Calculated values (r2SCAN+D4, the unnamed code) of the band gap, mean nearest-neighbour distance and density for 8 crystals of space group I4/mmm follow. No calculation lies behind the mean atomic mass. The formula fixes it.

| crystal | band gap (eV) | mean nearest-neighbour distance (Å) | density (g/cm³) | mean atomic mass (u) |
|---|---|---|---|---|
| Ca2SiO4 | 4.916 | 1.936 | 3.89 | 24.61 |
| Sr3Al2O6 | 2.669 | 2.031 | 4.87 | 37.53 |
| Ba2Sr2P2O | 0.916 | 2.806 | 4.43 | 75.41 |
| Bi2SeO2 | 0.875 | 2.505 | 9.56 | 105.79 |
| Bi2TeO2 | 0.168 | 2.553 | 9.55 | 115.51 |
| LaO2 | 0.000 | 2.140 | 6.99 | 56.97 |
| LaN2 | 0.000 | 1.692 | 6.45 | 55.64 |
| Sr2As | 0.000 | 3.182 | 4.27 | 83.39 |

Where the mean atomic mass is higher, the mean nearest-neighbour distance is mostly larger too. Bi2SeO2 and Ba2Sr2P2O do not fit. The mean atomic mass is higher for Bi2SeO2 (105.79 u against 75.41 u), while the mean nearest-neighbour distance of Bi2SeO2 is smaller (2.505 Å against 2.806 Å). Of all entries, Sr2As has the largest mean nearest-neighbour distance, at 3.182 Å, and LaN2 the smallest, at 1.692 Å.